We calculate the formation energy, lattice parameter a and band gap of 15 crystals of space group R-3m that contain nitrogen with AM05 in SIESTA and collect the values in the table below.

| crystal | formation energy (eV/atom) | a (Å) | band gap (eV) |
|---|---|---|---|
| TiNb3N4 | −1.4870 | 3.0607 | 0.0 |
| CdCN2 | −0.0038 | 3.5471 | 2.2 |
| Cd2NF | −0.5607 | 3.4571 | 0.0 |
| ZrHf4N5 | −2.0476 | 3.1916 | 0.0 |
| MgSiN2 | −1.1787 | 2.8437 | 4.1 |
| CdSiN2 | 0.3073 | 3.5493 | 0.0 |
| Ba2N | −0.6315 | 3.9301 | 0.0 |
| Al4InN5 | −1.0243 | 2.9550 | 2.7 |
| ScAlN2 | −1.7791 | 3.0382 | 0.7 |
| Y2Ga3N5 | −0.8276 | 3.2323 | 1.2 |
| Y2Sc3N5 | −2.0652 | 3.2786 | 0.0 |
| Y2Al3N5 | −1.4064 | 3.1358 | 0.5 |
| YAlN2 | −1.5045 | 3.2049 | 0.6 |
| CdGeN2 | 0.6185 | 3.6434 | 0.0 |
| Y2In3N5 | −0.7481 | 3.4007 | 1.0 |

The lattice parameter a peaks at 3.9301 Å for Ba2N and bottoms out at 2.8437 Å for MgSiN2. The table shows a tendency for the lattice parameter a to increase with the formation energy. Compare Al4InN5 with Y2Sc3N5: Al4InN5 has the higher formation energy (−1.0243 eV/atom versus −2.0652 eV/atom) but the smaller lattice parameter a (2.9550 Å versus 3.2786 Å). The band gaps here come from AM05, which usually gives smaller values than experiment.